Crystals that contain scandium: Fermi velocity and density of states near the Fermi level

The table lists the Fermi velocity and density of states near the Fermi level of 11 crystals that contain scandium, calculated with WC in Elk. The geometries come from a prior relaxation with PBEsol. Mean atomic mass follows from the formula alone and is not a result of the calculations.

\begin{tabular}{lrrrr}
\hline
crystal & structure & mean Fermi velocity (×10⁵ m/s) & DOS within 0.2 eV of the Fermi level (states/eV per atom) & mean atomic mass (u) \\
\hline
ScAu2 & I4/mmm & 5.8 & 0.350 & 146.30 \\
ScBi & rock salt & 6.4 & 0.198 & 126.97 \\
ScAu & CsCl type & 5.2 & 0.768 & 120.96 \\
ScPt & CsCl type & 7.7 & 0.587 & 120.02 \\
ScCdAg2 & Heusler & 5.2 & 0.631 & 93.28 \\
ScSb & rock salt & 6.9 & 0.183 & 83.36 \\
ScRu & CsCl type & 5.4 & 0.887 & 73.01 \\
ScCu & CsCl type & 4.8 & 0.682 & 54.25 \\
Sc2C & CdI2 type & 2.1 & 0.899 & 33.97 \\
ScC & rock salt & 5.8 & 0.688 & 28.48 \\
ScH2 & fluorite & 5.6 & 0.235 & 15.66 \\
\hline
\end{tabular}

Density of states near the Fermi level and Fermi velocity mostly change in opposite directions, with higher densities of states near the Fermi level going along with lower Fermi velocities. ScRu and ScCu go against this. ScRu has the higher density of states near the Fermi level (0.887 states/eV per atom against 0.682 states/eV per atom), yet its Fermi velocity, 5.4 ×10⁵ m/s, is higher than that of ScCu, 4.8 ×10⁵ m/s. A further case is ScPt against ScBi. Although ScPt has the higher density of states near the Fermi level (0.587 states/eV per atom versus 0.198 states/eV per atom), its Fermi velocity is higher, at 7.7 ×10⁵ m/s compared with 6.4 ×10⁵ m/s for ScBi. For ScRu the density of states near the Fermi level is 0.887 states/eV per atom, for Sc2C it is 0.899 states/eV per atom, almost the same. The Fermi velocity, by contrast, is 5.4 ×10⁵ m/s for ScRu and 2.1 ×10⁵ m/s for Sc2C.